# How films with (11-20) faces that contain sulfur compare in ionisation energy and minimum direct gap

The table below lists the ionisation energy and minimum direct gap of 14 films with (11-20) faces that contain sulfur, all calculated with PBEsol in GPAW with local orbitals.

```
crystal         crystal structure                    film  ionisation energy (eV)  minimum direct gap (eV)
ZnS(11-20)               wurtzite                   5.7 Å                    6.28                      2.8
ZnHgS2(11-20)                P3m1                   3.9 Å                    6.09                      2.3
MgCdS2(11-20)                P3m1                   8.2 Å                    6.48                      2.5
GaCuS2(11-20)                P3m1                   3.7 Å                    5.30                      2.1
CdHgTeS(11-20)               P3m1                   8.7 Å                    5.49                      1.1
Pb2SeS(11-20)                R-3m                   8.5 Å                    4.51                      1.2
GeSnSeS(11-20)                R3m                   8.0 Å                    4.64                      0.8
MgCdTeS(11-20)                  –  8 Å, Te at the surface                    5.12                      1.4
Zn3SeS2(11-20)               P3m1                   3.9 Å                    6.01                      2.9
GeS(11-20)                    R3m                  11.3 Å                    4.81                      0.8
Sn2SeS(11-20)                R-3m                   8.3 Å                    4.45                      0.8
Ga2CS(11-20)                  R3m                   5.3 Å                    4.88                      0.3
MgCdSeS(11-20)                  –  8 Å, Se at the surface                    6.06                      2.1
CdS(11-20)               wurtzite                   8.3 Å                    6.21                      1.9
```

Crystals with a larger minimum direct gap tend to have a higher ionisation energy as well. One pair that goes against it is Pb2SeS(11-20) and Ga2CS(11-20). Although Pb2SeS(11-20) has the larger minimum direct gap, 1.2 eV compared with 0.3 eV, its ionisation energy of 4.51 eV is lower than the 4.88 eV of Ga2CS(11-20).